# Table of electron–phonon coupling constant, basal-plane product of resistivity and mean free path and phonon-limited resistivity at 300 K for crystals of space group P4/mmm

Calculations with PBEsol in the unnamed plane-wave code yield the electron–phonon coupling constant, basal-plane product of resistivity and mean free path and phonon-limited resistivity at 300 K of 9 crystals of space group P4/mmm, which the table collects. Mean atomic masses are given by the formula of each crystal and are not calculated results.

| crystal | mean atomic mass (u) | electron–phonon coupling λ | basal-plane product of resistivity and mean free path (×10⁻¹⁶ Ω m²) | resistivity from phonons at 300 K (μΩ cm) |
|---|---|---|---|---|
| Zr2CN | 52.12 | 0.5 | 11.71 | 13 |
| MgPt2W | 149.58 | 0.4 | 9.04 | 13 |
| MgTaPt2 | 148.85 | 0.2 | 12.19 | 9 |
| TaMo | 138.45 | 0.3 | 6.78 | 7 |
| ZrTiC2 | 40.78 | 0.2 | 26.82 | 21 |
| NbAl3Ni2 | 48.54 | 0.3 | 12.17 | 13 |
| ZrTaC2 | 74.05 | 0.6 | 10.10 | 17 |
| Al2NiPt | 76.93 | 0.7 | 8.14 | 13 |
| Pt3Rh | 172.04 | 0.5 | 3.60 | 10 |

As a tendency, the mean atomic mass is lower in those crystals whose basal-plane product of resistivity and mean free path is larger. MgTaPt2 and ZrTaC2 depart from this pattern. The basal-plane product of resistivity and mean free path is larger for MgTaPt2 (12.19 ×10⁻¹⁶ Ω m²) than for ZrTaC2 (10.10 ×10⁻¹⁶ Ω m²), yet the mean atomic mass of MgTaPt2, at 148.85 u, is higher than the 74.05 u found for ZrTaC2. MgTaPt2 and NbAl3Ni2 have nearly the same basal-plane product of resistivity and mean free path, 12.19 ×10⁻¹⁶ Ω m² and 12.17 ×10⁻¹⁶ Ω m², but clearly different mean atomic mass: 148.85 u against 48.54 u.